Longitudinal speed of sound and Debye temperature of 9 crystals of three elements, from PET-OMat-S+D3(BJ) calculations in UPET.

| crystal | longitudinal speed of sound (km/s) | elastic Debye temperature (K) |
|---|---|---|
| Ga3InSb4 (P-43m) | 3.80 | 224.9 |
| YInN2 (R-3m) | 6.43 | 514.5 |
| Al5InP6 (C222) | 7.04 | 470.6 |
| Lu2CdS4 (spinel) | 4.20 | 234.2 |
| NaLi5Bi2 (P3m1) | 3.41 | 250.1 |
| In8As7P (R3) | 3.84 | 232.3 |
| Ga2InSb3 (P6_3mc) | 3.71 | 217.1 |
| MgSn2I6 (P-31m) | 2.84 | 141.2 |
| Zr3Si3N8 (R-3m) | 7.70 | 533.7 |

Of all entries, Zr3Si3N8 has the highest longitudinal speed of sound and MgSn2I6 the lowest longitudinal speed of sound, with 7.70 km/s and 2.84 km/s. Debye temperature and longitudinal speed of sound tend to rise together in this table. Against the trend, NaLi5Bi2 has a higher Debye temperature than Ga3InSb4, 250.1 K against 224.9 K, while its longitudinal speed of sound of 3.41 km/s is lower than the 3.80 km/s of Ga3InSb4.